Effective hole mass and formation energy across crystals of space group Cmm2

This table holds calculated values of the effective hole mass and formation energy for 6 crystals of space group Cmm2. The calculations were done in GPAW at the PBE+D3(BJ) level. The mean atomic mass is simply worked out from the formula, so it is not a result of the calculations.

| crystal | hole mass (mₑ) | formation energy (eV/atom) | mean atomic mass (u) |
|---|---|---|---|
| HfTi3N4Cl4 | 0.365 | -1.67 | 43 |
| ZrTi3N4Cl4 | 0.392 | -1.67 | 36 |
| ZnSn2O3 | 0.395 | -1.21 | 58 |
| AlB7N8 | 1.684 | -1.07 | 13 |
| Cu2WSe2S2 | 0.748 | -0.34 | 76 |
| B2PN | 0.464 | -0.21 | 17 |

Crystals with a higher formation energy mostly have a larger effective hole mass as well, although this is a tendency rather than a strict rule. Compare B2PN with AlB7N8. Although the formation energy of B2PN (-0.21 eV/atom) is higher than that of AlB7N8 (-1.07 eV/atom), the effective hole mass of B2PN (0.464 mₑ) is smaller than that of AlB7N8 (1.684 mₑ). Among these crystals, AlB7N8 has the largest effective hole mass, at 1.684 mₑ, and HfTi3N4Cl4 the smallest effective hole mass, at 0.365 mₑ.